Poisson's ratio, volume per atom and elastic constant C12 of crystals of two elements

This table covers Poisson's ratio, volume per atom and elastic constant C12 for 16 crystals of two elements. The numbers come from calculations. They were run in the chgnet package with CHGNet 0.3.0.

```
crystal              Poisson's ratio  volume per atom (Å³)  C12 (GPa)
CdO (rock salt)               0.3532                13.647       82.8
AlCo (CsCl type)              0.3525                11.626      142.5
HgSe (zinc blende)            0.4765                30.896       44.3
CO2 (P4_12_12)                0.1342                 7.815       63.2
HfCd2 (cubic Laves)           0.3999                21.118      119.1
Be5Pd (F-43m)                 0.3161                 9.041       82.8
Au3Pd (P-6m2)                 0.4701                17.432      119.8
Fe3Si (Cu3Au type)            0.2784                10.921       59.1
AlP (zinc blende)             0.4615                20.934       89.8
SnO2 (P4_2/mnm)               0.3338                12.594      132.2
LaAs (rock salt)              0.4263                28.954       63.2
AlAs (wurtzite)               0.4052                23.553       49.3
VRu (CsCl type)               0.4480                13.676      170.8
MgS (wurtzite)                0.3534                23.142       37.0
ZnAg (CsCl type)              0.4743                16.145       82.8
CaCu5 (P6/mmm)                0.3361                15.134       62.1
```

Among these crystals, HgSe has the highest Poisson's ratio. CO2 has the lowest one. The Poisson's ratio and the volume per atom tend to rise together. A higher Poisson's ratio usually comes with a larger volume per atom. Some crystals may not follow. An exception is ZnAg compared with AlAs. Its Poisson's ratio is higher: 0.4743 versus 0.4052. Its volume per atom is smaller: 16.145 Å³ versus 23.553 Å³.